### Computed densities of states near the Fermi level across crystals of four elements

Listed below are the densities of states near the Fermi level of 12 crystals of four elements. The numbers come from calculations with OFR2 as the method and VASP as the code. The geometries come from a prior relaxation with r2SCAN, a method other than the one used for the properties. The mean atomic mass in the table is not a calculated result but follows directly from the formula.

| crystal | structure | mean atomic mass (u) | DOS within 0.2 eV of the Fermi level (states/eV per atom) |
|---|---|---|---|
| Zr2Ti2C3N | R-3m | 41.0 | 0.24 |
| Ti2Nb2CN3 | P4mm | 41.9 | 0.42 |
| Nb2V2CN3 | P4mm | 42.7 | 0.73 |
| MgTi4InC2 | P-6m2 | 44.3 | 0.57 |
| ZrMo3CN3 | P3m1 | 54.1 | 0.38 |
| NbMo3CN3 | P3m1 | 54.3 | 0.32 |
| Ti4InSnC2 | P-6m2 | 56.1 | 0.38 |
| TlFeAg2S4 | I-4 | 75.5 | 0.34 |
| CuGeSbSe | R3m | 84.2 | 0.12 |
| Ba2CuAuAs2 | P-6m2 | 114.2 | 0.10 |
| CdPb2Te2Se | I4/mmm | 143.5 | 0.07 |
| HgPb2Te2Se | I4/mmm | 158.2 | 0.21 |

No crystal here exceeds Nb2V2CN3 in density of states near the Fermi level, which reaches 0.73 states/eV per atom, and none falls below CdPb2Te2Se, which comes to 0.07 states/eV per atom. Crystals with a higher mean atomic mass tend to have a lower density of states near the Fermi level. The tendency does not hold for ZrMo3CN3 compared with Zr2Ti2C3N. With 54.1 u its mean atomic mass is higher than the 41.0 u of Zr2Ti2C3N, while its density of states near the Fermi level of 0.38 states/eV per atom is higher than 0.24 states/eV per atom. Close agreement in mean atomic mass between Ti2Nb2CN3 and Nb2V2CN3, at 41.9 u and 42.7 u, is not matched in density of states near the Fermi level, which comes to 0.42 states/eV per atom and 0.73 states/eV per atom respectively. Splitting the table into the 7 crystals that contain carbon and the rest gives mean density of states near the Fermi level values of 0.43 states/eV per atom and 0.17 states/eV per atom.